I have now computed Young's modulus, Poisson's ratio, elastic constant C33 and minimum optical phonon frequency for 11 crystals of space group R-3 with MACE-MPA-0, running MACE 0.3.16, and the results are collected in the following table.

\begin{tabular}{lrrrr}
\hline
crystal & Young's modulus (GPa) & Poisson's ratio & C33 (GPa) & min. optical phonon at Γ (cm⁻¹) \\
\hline
W6Mo & 388.2 & 0.3194 & 541.1 & 134.23 \\
Na2MgSi2O6 & 81.4 & 0.2566 & 111.2 & 118.81 \\
Sc3InO6 & 196.9 & 0.3001 & 237.3 & 117.31 \\
SiSn3O8 & 293.1 & 0.2906 & 440.3 & 88.56 \\
LaCu3S3 & 81.7 & 0.2930 & 130.1 & 66.67 \\
Ni5CuSe6 & 55.8 & 0.4112 & 157.0 & 59.10 \\
Sc2SnPbO6 & 144.2 & 0.3123 & 202.2 & 51.31 \\
La2TiPbO6 & 103.5 & 0.3216 & 110.5 & 47.21 \\
CdSnS3 & 41.5 & 0.3889 & 88.6 & 42.92 \\
Fe5CuSe6 & 75.6 & 0.2717 & 96.3 & 33.42 \\
TaSn2BiO6 & 54.5 & 0.3754 & 123.2 & -94.67 \\
\hline
\end{tabular}

W6Mo comes out with the highest minimum optical phonon frequency in the table, 134.23 cm⁻¹, while the lowest minimum optical phonon frequency, −94.67 cm⁻¹, belongs to TaSn2BiO6. I see a general tendency for a higher minimum optical phonon frequency to go with a higher Young's modulus. I note an exception in Na2MgSi2O6 compared with Sc2SnPbO6: its minimum optical phonon frequency is higher (118.81 cm⁻¹ versus 51.31 cm⁻¹), while its Young's modulus is lower (81.4 GPa versus 144.2 GPa). A note on the phonon table: I give imaginary frequencies as negative values. Wherever one appears, the structure is not stable in the form shown.